**Crystals that contain fluorine, with calculated net spin moments per atom**

For 19 crystals that contain fluorine, the net spin moments per atom were calculated with r2SCAN in VASP and collected in the table below. The geometries used here came from an earlier relaxation with PBE+U. The mean atomic mass came from the formula alone and needed no calculation.

```
crystal      structure  mean atomic mass (u)  net moment per atom (μB)
Na2Li3NiF8        C2/m                    20                     0.071
KLiMnF4           P6_3                    25                     0.714
KNaMnF6           P321                    26                     0.333
VMnO3F            Cmcm                    29                     0.833
Mn3O4F2           Pnnm                    30                     1.222
CaNiCuF6         P-31c                    31                     0.333
RbMn2F6           Imma                    34                     1.000
Fe3BiF12         Im-3m                    38                     0.312
NaHfMnF7          Cmcm                    39                     0.500
CsVOF4            Pnma                    39                     0.000
Rb4CoNi3F12       R-3m                    40                     0.150
Ti2CrAg6F18      P-3m1                    42                     0.074
GaNiAg2F7         Imma                    43                     0.000
Hf2NiAgF11        C2/m                    49                     0.133
CsNiF3        P6_3/mmc                    50                     0.400
FeAu2F8         P2_1/c                    55                     0.364
VMnTl2F7          Imma                    59                     0.636
MnTl3F6            R-3                    78                     0.400
CrTl5F9         Pmc2_1                    83                     0.133
```

Taken separately, the 8 crystals that contain manganese averaged 0.705 μB in net spin moment per atom, while the others averaged 0.179 μB. No clear relation between the net spin moment per atom and the mean atomic mass appeared in this table.